Calculated values (DD-RSH-CAM, VASP) of the minimum direct gaps are tabulated for 8 crystals of space group I-4. Relaxation of the structures had been done with r2SCAN in advance. Mean atomic masses are taken from the formulas, not from the calculations.

| crystal | minimum direct gap (eV) | mean atomic mass (u) |
|---|---|---|
| Li2CuPS4 | 4.226 | 29.58 |
| Na2CuPS4 | 4.393 | 33.59 |
| Na2AlGaS4 | 5.225 | 33.87 |
| CuAg2PS4 | 2.941 | 54.81 |
| Cu2ZnSnS4 | 1.674 | 54.93 |
| AlGaAg2S4 | 3.316 | 55.09 |
| CuAu2PS4 | 1.705 | 77.09 |
| AlGaAu2S4 | 1.825 | 77.36 |

The minimum direct gap of Na2AlGaS4, 5.225 eV, is the largest minimum direct gap in the table. At the other end stands Cu2ZnSnS4 with 1.674 eV. A tendency is seen for the minimum direct gap to be smaller in crystals whose mean atomic mass is higher. Na2AlGaS4 and Li2CuPS4 run against this. Na2AlGaS4 has the higher mean atomic mass (33.87 u against 29.58 u), but its minimum direct gap, 5.225 eV, is larger than the 4.226 eV of Li2CuPS4. A clear difference in the minimum direct gap (1.674 eV against 3.316 eV) is found between Cu2ZnSnS4 and AlGaAg2S4, despite almost equal mean atomic masses (54.93 u against 55.09 u).